Table of gap between filled and empty levels and maximum atomic spin moment for point defects in crystals that contain zinc

For 11 point defects in crystals that contain zinc, the gap between filled and empty levels and maximum atomic spin moment were calculated with HSEsol, using the unnamed plane-wave code, and are listed below. The structures used here come from a prior relaxation with PBE.

| crystal | crystal structure | defect | gap between filled and empty levels (eV) | max. spin moment of an atom (μB) |
|---|---|---|---|---|
| Zn2GeSnN4 | Pc | N vacancy (site 4 of 4), cell of 31 atoms | 0.3 | 0.1 |
| Cu2ZnSnS4 | I-42m | Zn-on-Sn antisite, cell of 32 atoms | 0.0 | 0.1 |
| Zn3CdS4 | P3m1 | Sb-doped, cell of 32 atoms | 0.0 | 0.2 |
| ZnSnP2 | P-4m2 | Sn vacancy, cell of 31 atoms | 0.0 | 0.2 |
| MgZn4CdO6 | Cm | Zn vacancy (site 3 of 4), cell of 35 atoms | 0.0 | 0.5 |
| MgZn3O4 | I222 | N-doped, −1.5% biaxial strain in the (100) plane, cell of 32 atoms | 1.4 | 0.6 |
| Mg3Zn2O5 | R-3m | Cu-doped, cell of 40 atoms | 0.0 | 0.6 |
| V2ZnO6 | C2 | O vacancy (site 2 of 3), cell of 35 atoms | 1.2 | 0.7 |
| ZnCdCu2F8 | Cccm | Zn interstitial, cell of 25 atoms | 0.4 | 0.7 |
| MgZn2HgTe4 | P-4m2 | V-doped, cell of 32 atoms | 0.6 | 2.5 |
| HfZnFe2O6 | R3 | Zn vacancy, cell of 39 atoms | 1.7 | 4.0 |

- The mean gap between filled and empty levels is 0.9 eV among the 5 crystals that contain oxygen and 0.2 eV among the others.
- Ordering the crystals by maximum atomic spin moment shows that the gap between filled and empty levels is generally larger where the maximum atomic spin moment is larger.
- Compared with the N vacancy in Zn2GeSnN4, the Zn vacancy in MgZn4CdO6 has a larger maximum atomic spin moment (0.5 μB against 0.1 μB) but a gap between filled and empty levels that is smaller (0.0 eV against 0.3 eV). This pair runs against the tendency.